We calculated the density of states near the Fermi level and maximum atomic spin moment of 6 crystals of space group P6_3/mmc with AM05 in SIESTA 5.4.2, and the table summarizes the results. All structures used here were first relaxed with PBE. No calculation was needed for the mean atomic mass, since it follows from the formula.

```
crystal,DOS within 0.2 eV of the Fermi level (states/eV per atom),max. spin moment of an atom (μB),mean atomic mass (u)
VHI,1.24,2.8,60
Ru2Si,1.41,0.0,77
Co3W,1.01,0.1,90
MnGaPt,0.63,3.6,107
MnPtGe,0.65,3.5,108
MnInPt,0.57,3.8,122
```

Looking at the maximum atomic spin moment column, the largest value is 3.8 μB for MnInPt and the smallest is 0.0 μB for Ru2Si. The density of states near the Fermi level and the maximum atomic spin moment tend to move in opposite directions here: a higher density of states near the Fermi level usually comes with a smaller maximum atomic spin moment.

VHI and Co3W go against this trend. VHI has the higher density of states near the Fermi level of the two (1.24 states/eV per atom against 1.01 states/eV per atom), yet its maximum atomic spin moment (2.8 μB) is larger than that of Co3W (0.1 μB). Averaged over the 3 crystals that contain manganese, the maximum atomic spin moment is 3.6 μB. For the remaining crystals the mean is 1.0 μB.